The table below lists the mean nearest-neighbour distance and density of 8 crystals of space group Imm2, as calculated with MACE-MPA-0 in MACE 0.3.16. The mean atomic mass is given for reference. It is determined by the formula rather than by the calculations.

```json
[
  {"crystal": "KCu2AuO2", "mean nearest-neighbour distance (Å)": 2.07, "density (g/cm³)": 5.7, "mean atomic mass (u)": 65.86},
  {"crystal": "V3Co2RuSi3", "mean nearest-neighbour distance (Å)": 2.36, "density (g/cm³)": 5.8, "mean atomic mass (u)": 50.67},
  {"crystal": "CdCu3Sn2O8", "mean nearest-neighbour distance (Å)": 2.03, "density (g/cm³)": 6.2, "mean atomic mass (u)": 47.75},
  {"crystal": "SrTi2PbO6", "mean nearest-neighbour distance (Å)": 2.02, "density (g/cm³)": 6.4, "mean atomic mass (u)": 48.65},
  {"crystal": "Sn2Pb3Te3S2", "mean nearest-neighbour distance (Å)": 3.05, "density (g/cm³)": 6.9, "mean atomic mass (u)": 130.59},
  {"crystal": "TiV2W3N6", "mean nearest-neighbour distance (Å)": 2.12, "density (g/cm³)": 11.5, "mean atomic mass (u)": 65.44},
  {"crystal": "Hf2TaC", "mean nearest-neighbour distance (Å)": 2.29, "density (g/cm³)": 13.8, "mean atomic mass (u)": 137.49},
  {"crystal": "Ta2CN", "mean nearest-neighbour distance (Å)": 2.23, "density (g/cm³)": 14.3, "mean atomic mass (u)": 96.98}
]
```

A general tendency may be observed here: the larger the mean nearest-neighbour distance, the higher, as a rule, the mean atomic mass. The tendency does not hold in every case. Compare V3Co2RuSi3 and KCu2AuO2: the former has the larger mean nearest-neighbour distance (2.36 Å against 2.07 Å), but its mean atomic mass is lower (50.67 u against 65.86 u). Among these crystals, Sn2Pb3Te3S2 has the largest mean nearest-neighbour distance and SrTi2PbO6 the smallest.